### Formation energy, mean nearest-neighbour distance and density of states near the Fermi level of crystals of space group R-3m

Below are the formation energy, mean nearest-neighbour distance and density of states near the Fermi level of 12 crystals of space group R-3m. The calculations used PBEsol as implemented in VASP.

| crystal | formation energy (eV/atom) | mean nearest-neighbour distance (Å) | DOS within 0.2 eV of the Fermi level (states/eV per atom) |
|---|---|---|---|
| HfV3N4 | -1.338 | 2.081 | 0.7 |
| ZrCrN2 | -1.249 | 2.132 | 0.2 |
| Ta2Nb3N5 | -1.161 | 2.180 | 0.4 |
| FePtSi4 | -0.496 | 2.308 | 0.4 |
| CoPdSi4 | -0.452 | 2.317 | 0.2 |
| SrHg4S5 | -0.432 | 2.767 | 0.3 |
| Li4GaIn2As | -0.332 | 2.723 | 0.3 |
| MgSn2P2 | -0.255 | 2.675 | 0.3 |
| BaNa6Sb | -0.113 | 3.316 | 0.6 |
| Ag4Se3 | 0.020 | 2.697 | 0.6 |
| CuRh | 0.080 | 2.593 | 1.3 |
| Ru6GeAs | 0.188 | 2.489 | 1.2 |

Of all entries, BaNa6Sb has the largest mean nearest-neighbour distance (3.316 Å) and HfV3N4 the smallest mean nearest-neighbour distance (2.081 Å). The mean nearest-neighbour distance and the formation energy tend to rise together: a larger mean nearest-neighbour distance usually comes with a higher formation energy. SrHg4S5 and Ru6GeAs go against this tendency. SrHg4S5 has the larger mean nearest-neighbour distance (2.767 Å against 2.489 Å), yet its formation energy is lower: -0.432 eV/atom against 0.188 eV/atom. The same happens with Li4GaIn2As and CuRh: Li4GaIn2As has the larger mean nearest-neighbour distance, 2.723 Å versus 2.593 Å, while its formation energy, -0.332 eV/atom, is lower than that of CuRh, 0.080 eV/atom.